Calculated values of maximum shift of a host atom and outward shift of the neighbours for 6 point defects in crystals that contain sulfur follow. Method: GFN1-xTB. Program: tblite.

```
crystal   crystal structure                                                                        defect  max. shift of a host atom (Å)  mean outward shift of neighbours (Å)
PtS                P4_2/mmc  S-on-Pt antisite, −0.75% biaxial strain in the (001) plane, cell of 32 atoms                          0.255                                -0.097
NbWMo2S8                 Cm                                     S vacancy (site 3 of 8), cell of 23 atoms                          0.119                                -0.078
W2SeS3                 Pmm2                                     W vacancy (site 4 of 4), cell of 23 atoms                          0.094                                -0.006
NbWS4                     –                                           Nb vacancy, sheet, cell of 35 atoms                          0.093                                 0.049
MoS2                      –                                     S-on-Mo antisite, sheet, cell of 36 atoms                          0.093                                -0.041
WSeS                      –                                     Se-on-S antisite, sheet, cell of 36 atoms                          0.035                                 0.001
```

For the Nb vacancy in NbWS4 the outward shift of the neighbours is 0.049 Å, the largest outward shift of the neighbours listed. For the S-on-Pt antisite in PtS it is -0.097 Å, the smallest outward shift of the neighbours listed. Where the outward shift of the neighbours is larger, the maximum shift of a host atom is usually smaller. The W vacancy in W2SeS3 runs against this: its outward shift of the neighbours is larger than that of the S-on-Mo antisite in MoS2 (-0.006 Å against -0.041 Å), yet its maximum shift of a host atom is larger (0.094 Å against 0.093 Å).